# Results for films that contain carbon: mean nearest-neighbour distance, density of states near the Fermi level and work function

Calculations with r2SCAN in the unnamed code have given us the mean nearest-neighbour distance, density of states near the Fermi level and work function of 14 films that contain carbon, which are set out in the table below.

| crystal | crystal structure | film | mean nearest-neighbour distance (Å) | DOS within 0.2 eV of the Fermi level (states/eV per atom) | work function (eV) |
|---|---|---|---|---|---|
| Ta6C2N(11-20) | P312 | 5.4 Å | 2.0821 | 0.72 | 3.767 |
| Sc3RuC4(100) | Immm | 4.9 Å | 1.8369 | 0.69 | 3.613 |
| Ta2Mo2CN(100) | I-4m2 | 4.3 Å | 2.1103 | 0.66 | 4.031 |
| ZrTaC2(010) | C2/m | 6.4 Å | 2.1298 | 0.51 | 3.621 |
| TiTaCN(11-20) | R3m | 4.6 Å | 2.0884 | 0.45 | 3.812 |
| Y2CO(10-10) | R-3m | 6.0 Å | 2.2311 | 0.40 | 3.460 |
| TiTaNb2C4(110) | P4mm | 11.1 Å | 2.1414 | 0.39 | 3.615 |
| NbC(110) | rock salt | 9.4 Å | 2.1631 | 0.38 | 3.719 |
| HfTa3NbC5(100) | – | 9 Å, Hf at the surface | 2.1327 | 0.37 | 3.747 |
| TiTaC2(110) | P4/mmm | 11.0 Å | 2.1262 | 0.29 | 3.629 |
| Ta2WCN2(010) | Amm2 | 17.5 Å | 2.1780 | 0.24 | 4.276 |
| Si6GeC(11-20) | R3m | 9.2 Å | 2.1687 | 0.23 | 5.052 |
| Sr2La3C10(110) | – | 14 Å, Sr at the surface | 1.7322 | 0.22 | 2.310 |
| ScGa3C3(11-20) | P-6m2 | 5.1 Å | 1.9838 | 0.13 | 3.876 |

The largest mean nearest-neighbour distance in the table belongs to Y2CO(10-10) (2.2311 Å), and the smallest to Sr2La3C10(110) (1.7322 Å). As far as this table shows, the work function and the mean nearest-neighbour distance vary independently of each other.